Crystals of space group Immm that contain sulfur, lattice parameter b, lattice parameter a and bulk modulus

Computed with PET-OMat-S (UPET): lattice parameter b, lattice parameter a and bulk modulus for 6 crystals of space group Immm that contain sulfur.

| crystal | b (Å) | a (Å) | bulk modulus (GPa) |
|---|---|---|---|
| SnPb2Se2S | 6.116 | 4.300 | 48 |
| Pb5SeS4 | 6.053 | 4.271 | 49 |
| Sn3Se2S | 5.995 | 4.231 | 50 |
| CdPb2S3 | 5.933 | 4.082 | 54 |
| Sc2MnS3 | 5.190 | 3.660 | 105 |
| ScMn2S3 | 5.166 | 3.673 | 82 |

The lattice parameter a and the bulk modulus put the crystals in exactly opposite order.